**Films that contain indium: surface energy and mean nearest-neighbour distance**

The following table collects surface energy and mean nearest-neighbour distance for 14 films that contain indium. These are calculated values, obtained with MACE-MPA-0 using MACE.

| crystal | crystal structure | film | surface energy (J/m²) | mean nearest-neighbour distance (Å) |
|---|---|---|---|---|
| Lu3InN4(010) | C2/m | 8.3 Å | 2.00 | 2.254 |
| InCuO2(11-20) | R-3m | 8.4 Å | 0.84 | 1.926 |
| Sc2GaInO6(10-10) | P-3m1 | 11.7 Å | 0.83 | 2.042 |
| AlGa2InP4(010) | Cm | 9.9 Å | 0.68 | 2.376 |
| Al2GaIn2As5(010) | Cm | 4.1 Å | 0.48 | 2.472 |
| GaIn2As3(11-20) | P3m1 | 6.3 Å | 0.48 | 2.555 |
| La4InTe3(100) | I4/mmm | 16.0 Å | 0.46 | 3.203 |
| GaInAs2(11-20) | R3m | 8.4 Å | 0.45 | 2.520 |
| In2AsP(110) | I-42d | 4.2 Å | 0.45 | 2.544 |
| CuInS2(110) | I-42d | 7.8 Å | 0.41 | 2.322 |
| InP(001) | rock salt | 8.2 Å | 0.29 | 2.715 |
| InTe(10-10) | NiAs type | 15.0 Å | 0.17 | 3.105 |
| GaIn2Te3(100) | Immm | 4.3 Å | 0.17 | 2.903 |
| GaInBiI(10-10) | P6_3mc | 13.2 Å | 0.06 | 2.936 |

Crystals with a larger mean nearest-neighbour distance tend to have a lower surface energy. GaIn2As3(11-20) and CuInS2(110) are one example that goes against this tendency. GaIn2As3(11-20) has the larger mean nearest-neighbour distance (2.555 Å against 2.322 Å), but its surface energy is higher: 0.48 J/m² against 0.41 J/m². The surface energy ranges from 0.06 J/m² for GaInBiI(10-10) to 2.00 J/m² for Lu3InN4(010).